Worked example: distance to the site's neighbours, maximum atomic spin moment, change in volume per atom and gap between filled and empty levels of point defects in crystals that contain aluminium

The following table collects the distance to the site's neighbours, maximum atomic spin moment, change in volume per atom and gap between filled and empty levels for 13 point defects in crystals that contain aluminium. Every entry comes from a calculation with r2SCAN in VASP 6.6.1.

| crystal | crystal structure | defect | mean distance to neighbours (Å) | max. spin moment of an atom (μB) | change in volume (%) | gap between filled and empty levels (eV) |
|---|---|---|---|---|---|---|
| AlGa5N6 | R3 | 10% Fe | 1.972 | 3.903 | 0.28 | 1.69 |
| TaNbAl2O8 | Cm | 6.25% P | 2.331 | 0.327 | 3.35 | 1.13 |
| Al2O3 | R-3c | Mn-doped, cell of 40 atoms | 1.992 | 3.683 | 1.23 | 0.79 |
| ScAlN2 | Cm | Mg-doped, cell of 24 atoms | 2.083 | 0.352 | -0.62 | 0.09 |
| Al2InN3 | P3m1 | 25% Pb | 2.362 | 0.373 | 12.50 | 0.00 |
| AlAgSiO4 | I-4 | Sn-doped, cell of 35 atoms | 2.053 | 0.219 | 3.47 | 0.00 |
| LaAlO3 | Imma | 12.5% Zn | 2.008 | 0.114 | 1.74 | 0.00 |
| K2NaAlF6 | Fm-3m | Pb-doped, cell of 40 atoms | 2.417 | 0.271 | 9.68 | 0.00 |
| Al2Ga3N5 | I-4m2 | 10% Zn | 2.014 | 0.104 | 0.59 | 0.00 |
| Al2CdS4 | I-4 | Zn-doped, cell of 35 atoms | 2.324 | 0.104 | 0.38 | 0.00 |
| Al2SiO5 | P-1 | Mg-doped, cell of 32 atoms | 2.025 | 0.120 | 1.83 | 0.00 |
| AlN | zinc blende | Si-doped, cell of 32 atoms | 2.253 | 0.208 | 5.63 | 0.00 |
| Al2GaInS6 | R3 | Hg-doped, cell of 30 atoms | 2.706 | 0.092 | 2.92 | 0.00 |

The maximum atomic spin moment ranges from 0.092 μB for Hg-doped Al2GaInS6 up to 3.903 μB for AlGa5N6 with 10% Fe. In most rows, the gap between filled and empty levels is larger when the maximum atomic spin moment is larger. This is a tendency rather than a strict rule. Compare Al2InN3 with 25% Pb and TaNbAl2O8 with 6.25% P. Al2InN3 with 25% Pb has the larger maximum atomic spin moment, 0.373 μB against 0.327 μB. But its gap between filled and empty levels, 0.00 eV, is smaller than the 1.13 eV of TaNbAl2O8 with 6.25% P.